Mean nearest-neighbour distance and minimum direct gap of films with (100) faces that contain nitrogen

Here you will find 13 films with (100) faces that contain nitrogen, each with its mean nearest-neighbour distance and minimum direct gap. None of these values are measured. They come from PBE calculations run in the unnamed code.

```
crystal          crystal structure                     film  mean nearest-neighbour distance (Å)  minimum direct gap (eV)
LiSiNO(100)                 Pca2_1                   10.5 Å                                 1.70                      3.6
La4S3N2(100)                  Pnnm                   13.6 Å                                 2.50                      0.9
Lu2Si3N4O3(100)            P-42_1m                   11.4 Å                                 1.75                      1.4
ZnSnN2(100)                 Pca2_1                    5.9 Å                                 1.97                      0.6
Al9As2PN6(100)                   –   10 Å, P at the surface                                 1.97                      1.4
Y2ScInN4(100)               I4/mmm                    4.8 Å                                 2.23                      0.4
In5AsN4(100)                  Imm2                    5.5 Å                                 2.18                      0.5
Al9SbAs2N6(100)                  –  10 Å, Sb at the surface                                 1.98                      1.4
Sc3Al2N5(100)                 C2/m                   10.4 Å                                 2.04                      1.3
YSc4N5(100)                   C2/m                    9.4 Å                                 2.10                      0.7
SiGeN2O(100)                  P2_1                    9.7 Å                                 1.69                      2.9
AlIn2As2N(100)                Imm2                    3.8 Å                                 2.25                      0.7
Sc3GaN4(100)                I4/mmm                   11.2 Å                                 2.17                      0.9
```

The minimum direct gap ranges from 0.4 eV for Y2ScInN4(100) to 3.6 eV for LiSiNO(100). As a rule, the mean nearest-neighbour distance is smaller where the minimum direct gap is larger. This is a tendency, not a strict law. La4S3N2(100) and ZnSnN2(100) are an example where the tendency fails: the minimum direct gap of La4S3N2(100) is larger (0.9 eV against 0.6 eV), and still its mean nearest-neighbour distance, 2.50 Å, is larger than the 1.97 Å found for ZnSnN2(100). Averaging the minimum direct gap over the 3 crystals that contain oxygen gives 2.6 eV. The same average over the other crystals gives 0.9 eV.